Table of distance to the site's neighbours and change in volume per atom for point defects in crystals that contain antimony

Each row of the table is one of 8 point defects in crystals that contain antimony, with its distance to the site's neighbours and change in volume per atom as obtained from PBE+D3(BJ) calculations in VASP.

| crystal | crystal structure | defect | mean distance to neighbours (Å) | change in volume (%) |
|---|---|---|---|---|
| SbOF | Pnma | Se-doped, cell of 24 atoms | 2.600 | 6.063 |
| AlSbSe3 | P3m1 | 14.3% Ti | 2.604 | −1.619 |
| Sb2TeSe | P3m1 | P-doped, cell of 36 atoms | 2.645 | −1.654 |
| BiSb3Te6 | R3m | 5.56% P | 2.654 | −2.036 |
| Sb2S3 | Pnma | Bi-doped, cell of 40 atoms | 2.701 | 0.290 |
| SbSI | Pnma | 25% Te | 2.970 | −2.726 |
| BiSbSe3 | Pnma | 12.5% Sn | 3.001 | −0.561 |
| Sb4Te3Se3 | P1 | Bi-doped, cell of 30 atoms | 3.092 | −0.659 |

The distance to the site's neighbours ranges from 2.600 Å for Se-doped SbOF to 3.092 Å for Bi-doped Sb4Te3Se3. Knowing the distance to the site's neighbours of a crystal in this set says little about its change in volume per atom. The crystals Se-doped SbOF and AlSbSe3 with 14.3% Ti have nearly the same distance to the site's neighbours, 2.600 Å and 2.604 Å, but clearly different values of the change in volume per atom, 6.063 % and −1.619 %.